Calculated values of density and volume per atom for 16 crystals with the zinc-blende structure are collected in the table. The calculations used r2SCAN in VASP. Mean atomic masses are taken from the formula and are not results of the calculations.

```json
[
  {"crystal": "ScB", "density (g/cm³)": 2.38, "mean atomic mass (u)": 27.88, "volume per atom (Å³)": 19.48},
  {"crystal": "NiO", "density (g/cm³)": 5.68, "mean atomic mass (u)": 37.35, "volume per atom (Å³)": 10.92},
  {"crystal": "CoO", "density (g/cm³)": 6.17, "mean atomic mass (u)": 37.47, "volume per atom (Å³)": 10.09},
  {"crystal": "GaN", "density (g/cm³)": 6.08, "mean atomic mass (u)": 41.87, "volume per atom (Å³)": 11.44},
  {"crystal": "FeSi", "density (g/cm³)": 3.69, "mean atomic mass (u)": 41.97, "volume per atom (Å³)": 18.88},
  {"crystal": "BAs", "density (g/cm³)": 5.19, "mean atomic mass (u)": 42.87, "volume per atom (Å³)": 13.71},
  {"crystal": "NiP", "density (g/cm³)": 4.78, "mean atomic mass (u)": 44.83, "volume per atom (Å³)": 15.58},
  {"crystal": "TiSe", "density (g/cm³)": 4.49, "mean atomic mass (u)": 63.42, "volume per atom (Å³)": 23.48},
  {"crystal": "CuSb", "density (g/cm³)": 6.31, "mean atomic mass (u)": 92.65, "volume per atom (Å³)": 24.39},
  {"crystal": "SnSe", "density (g/cm³)": 4.31, "mean atomic mass (u)": 98.84, "volume per atom (Å³)": 38.09},
  {"crystal": "TlB", "density (g/cm³)": 8.86, "mean atomic mass (u)": 107.59, "volume per atom (Å³)": 20.17},
  {"crystal": "InSb", "density (g/cm³)": 5.57, "mean atomic mass (u)": 118.29, "volume per atom (Å³)": 35.24},
  {"crystal": "PbS", "density (g/cm³)": 5.52, "mean atomic mass (u)": 119.63, "volume per atom (Å³)": 35.96},
  {"crystal": "VAu", "density (g/cm³)": 8.59, "mean atomic mass (u)": 123.96, "volume per atom (Å³)": 23.97},
  {"crystal": "PtTe", "density (g/cm³)": 10.04, "mean atomic mass (u)": 161.34, "volume per atom (Å³)": 26.68},
  {"crystal": "AuW", "density (g/cm³)": 13.12, "mean atomic mass (u)": 190.41, "volume per atom (Å³)": 24.10}
]
```

Crystals with a higher mean atomic mass mostly have a larger volume per atom as well, though not without exceptions. Compare AuW with SnSe: AuW has the higher mean atomic mass, 190.41 u against 98.84 u, and still its volume per atom (24.10 Å³) is smaller than that of SnSe (38.09 Å³). Of the crystals in the table, SnSe has the largest volume per atom, 38.09 Å³, and CoO the smallest volume per atom, 10.09 Å³.